### Crystals that contain barium: refractive index and formation energy

Calculations with r2SCAN in the unnamed plane-wave code give the refractive index and formation energy of the 7 crystals that contain barium listed in the table below.

| crystal | structure | long-wavelength refractive index | formation energy (eV/atom) |
|---|---|---|---|
| Ba2HfTiO6 | Fm-3m | 2.24 | -3.534 |
| BaTe2O6 | Cmcm | 2.04 | -1.681 |
| BaMgC4 | Cmmm | 1.83 | 0.187 |
| Ba2ZnMoO6 | Fm-3m | 2.22 | -2.592 |
| BaBiAsO6 | P312 | 1.95 | -1.681 |
| Ba2SiO4 | I4/mmm | 1.99 | -2.903 |
| BaCaTi2O6 | Amm2 | 2.31 | -3.399 |

On the whole, the formation energy is lower where the refractive index is higher. This is a tendency, not a strict law. One departure from the rule is found in BaTe2O6, whose refractive index of 2.04 is higher than the 1.99 of Ba2SiO4, while its formation energy of -1.681 eV/atom is higher than the -2.903 eV/atom of Ba2SiO4. The formation energy spans a range from -3.534 eV/atom for Ba2HfTiO6 up to 0.187 eV/atom for BaMgC4.

Calculations of this kind do not show whether all of these crystals can be made, and some of them exist only on paper.